## Band gaps of crystals that contain fluorine

Using LDA in Elk, we computed the band gaps of 14 crystals that contain fluorine. The table summarizes what came out. Structural relaxation was done separately, with PBE, ahead of the calculations reported here. Unlike the other columns, the mean atomic mass needs no calculation, since the formula alone determines it. As a rule, LDA underestimates band gaps compared with measurement.

| crystal | mean atomic mass (u) | band gap (eV) |
|---|---|---|
| CsAuF2 (R-3m) | 92 | 0.22 |
| PbF2 (fluorite) | 82 | 4.26 |
| Cs2SrPbF6 (Fm-3m) | 67 | 4.68 |
| CsCuF2 (R-3m) | 59 | 0.33 |
| InF3 (ReO3 type) | 43 | 3.27 |
| AgHF2 (R-3m) | 37 | 1.40 |
| RbMgF3 (cubic perovskite) | 33 | 6.62 |
| Ca3PF3 (Pm-3m) | 30 | 2.07 |
| ScF3 (ReO3 type) | 25 | 5.98 |
| Ca3MgF8 (Cmmm) | 25 | 6.17 |
| AlF3 (ReO3 type) | 21 | 7.13 |
| AlF3 (R-3c) | 21 | 7.17 |
| MgF2 (fluorite) | 21 | 5.88 |
| NaHF2 (R-3m) | 15 | 6.45 |

The largest band gap in the table belongs to AlF3 (R-3c), and the smallest band gap belongs to CsAuF2. In most rows, a larger band gap is paired with a lower mean atomic mass. Treat this as a tendency, not a rule. RbMgF3 and MgF2 go against this tendency. The band gap of RbMgF3 (6.62 eV) is larger than that of MgF2 (5.88 eV), yet its mean atomic mass (33 u) is higher than the mean atomic mass of MgF2 (21 u).